Density and bulk modulus for a set of crystals that contain iodine

The table lists the density and bulk modulus of 8 crystals that contain iodine, calculated with PET-OMAD-S in UPET. Calculations of this kind do not show whether all of these crystals can be made. Some of them exist only on paper.

```json
[
  {"crystal": "Rb4I3F", "structure": "Pm-3m", "density (g/cm³)": 3.5, "bulk modulus (GPa)": 12.14},
  {"crystal": "K6ICl5", "structure": "Cmmm", "density (g/cm³)": 2.3, "bulk modulus (GPa)": 17.25},
  {"crystal": "CsSnI2Cl", "structure": "Pmmm", "density (g/cm³)": 4.4, "bulk modulus (GPa)": 17.44},
  {"crystal": "Na4I3Cl", "structure": "Pm-3m", "density (g/cm³)": 3.4, "bulk modulus (GPa)": 17.67},
  {"crystal": "AgHgTeI", "structure": "Pmma", "density (g/cm³)": 6.9, "bulk modulus (GPa)": 19.35},
  {"crystal": "AgAuHg2Te2I2", "structure": "Pmc2_1", "density (g/cm³)": 7.7, "bulk modulus (GPa)": 23.89},
  {"crystal": "Li4I3Cl", "structure": "Pm-3m", "density (g/cm³)": 3.9, "bulk modulus (GPa)": 25.26},
  {"crystal": "InAg2IN2", "structure": "I-4m2", "density (g/cm³)": 7.8, "bulk modulus (GPa)": 101.02}
]
```

Of all crystals listed, InAg2IN2 has the highest bulk modulus (101.02 GPa), while Rb4I3F has the lowest bulk modulus (12.14 GPa). On the whole, the bulk modulus and the density rise together, with a higher bulk modulus mostly matching a higher density. The tendency does not hold for Li4I3Cl and AgHgTeI. Although Li4I3Cl has a higher bulk modulus, 25.26 GPa compared with 19.35 GPa, its density of 3.9 g/cm³ is lower than the 6.9 g/cm³ of AgHgTeI. The mean bulk modulus is 48.09 GPa among the 3 crystals that contain silver and 17.95 GPa among the others.